### Films that contain zinc, calculated electron affinity and minimum direct gap

The table lists electron affinity and minimum direct gap for 12 films that contain zinc, calculated with r2SCAN in VASP.

\begin{tabular}{lrrrr}
\hline
crystal & crystal structure & film & electron affinity (eV) & minimum direct gap (eV) \\
\hline
ZnO(110) & P4\_2/mnm & 9.8 Å & 4.476 & 1.53 \\
Zn5TeSe2S2(100) & Imm2 & 4.0 Å & 3.089 & 2.30 \\
ZnCdSe2(010) & Pmc2\_1 & 21.6 Å & 4.253 & 1.59 \\
MgZn4S5(11-20) & R3m & 3.9 Å & 2.904 & 3.57 \\
ZnSiN2(100) & Pna2\_1 & 5.2 Å & 3.002 & 2.84 \\
Zn2BeS3(11-20) & P3m1 & 5.5 Å & 3.556 & 3.11 \\
ZnHg2TeS2(100) & Imm2 & 6.4 Å & 4.228 & 1.52 \\
Na4ZnCdS4(001) & I222 & 16.3 Å & 2.320 & 2.75 \\
CaZnO2(11-20) & R-3m & 8.0 Å & 2.281 & 1.86 \\
Sr4MgZnN4(100) & Cmmm & 5.4 Å & 2.491 & 0.51 \\
ZnSe(11-20) & wurtzite & 6.1 Å & 3.374 & 2.81 \\
Zn3SeS2(010) & Imm2 & 17.3 Å & 3.562 & 2.46 \\
\hline
\end{tabular}

Electron affinity ranges from 2.281 eV for CaZnO2(11-20) to 4.476 eV for ZnO(110). The minimum direct gap does not follow the electron affinity in any clear way.